## Band gaps for a set of crystals with the zinc-blende structure

For 11 crystals with the zinc-blende structure, the table gives band gaps as calculated with PBEsol0 in PySCF 2.15.1. Before these calculations, all structures had been relaxed with PBEsol. The formula alone fixes the mean atomic mass, so it is not a result of the calculations.

| crystal | band gap (eV) | mean atomic mass (u) |
|---|---|---|
| CdTe | 2.0 | 120.0 |
| AlP | 2.9 | 29.0 |
| SiGe | 1.7 | 50.4 |
| AlSb | 2.3 | 74.4 |
| SiC | 2.9 | 20.0 |
| InSb | 0.7 | 118.3 |
| ZnO | 2.6 | 40.7 |
| ZnTe | 2.7 | 96.5 |
| AlAs | 2.6 | 51.0 |
| AlN | 5.2 | 20.5 |
| InP | 1.9 | 72.9 |

The largest band gap in the table belongs to AlN, 5.2 eV, the smallest to InSb, 0.7 eV. In most cases, the crystals with the larger band gap have the lower mean atomic mass. One exception is ZnTe. Its band gap is larger than that of SiGe, 2.7 eV against 1.7 eV, but its mean atomic mass is higher, 96.5 u against 50.4 u. The mean band gap is 3.2 eV among the 4 crystals that contain aluminium and 2.1 eV among the rest.